Band gaps of crystals of space group Imm2 that contain arsenic

The band gaps shown for these 11 crystals of space group Imm2 that contain arsenic come from SCAN calculations run in GPAW. Structural relaxation preceded these calculations and used r2SCAN. No calculation is needed for the mean atomic mass, which the formula fixes.

| crystal | band gap (eV) | mean atomic mass (u) |
|---|---|---|
| B3AsP2 | 1.4 | 28.2 |
| Al2GaAsP2 | 1.8 | 43.4 |
| Al2InAsP2 | 1.6 | 50.9 |
| AlGa2As2P | 1.7 | 57.9 |
| Al2GaAs3 | 1.7 | 58.1 |
| Al2InAs2P | 1.6 | 58.3 |
| B3Sb2As | 0.9 | 58.5 |
| Ga3As2P | 1.2 | 65.0 |
| Ga2InAs2P | 0.8 | 72.5 |
| AlGaInAs3 | 0.8 | 72.7 |
| Al2InSbAs2 | 0.7 | 73.4 |

At 1.8 eV, the band gap of Al2GaAsP2 is the largest in the table. That of Al2InSbAs2, at 0.7 eV, is the smallest. As a rule, the band gap is smaller where the mean atomic mass is higher, with some exceptions. One exception is Al2GaAs3. It has a higher mean atomic mass than B3AsP2, 58.1 u against 28.2 u, but a larger band gap, 1.7 eV against 1.4 eV.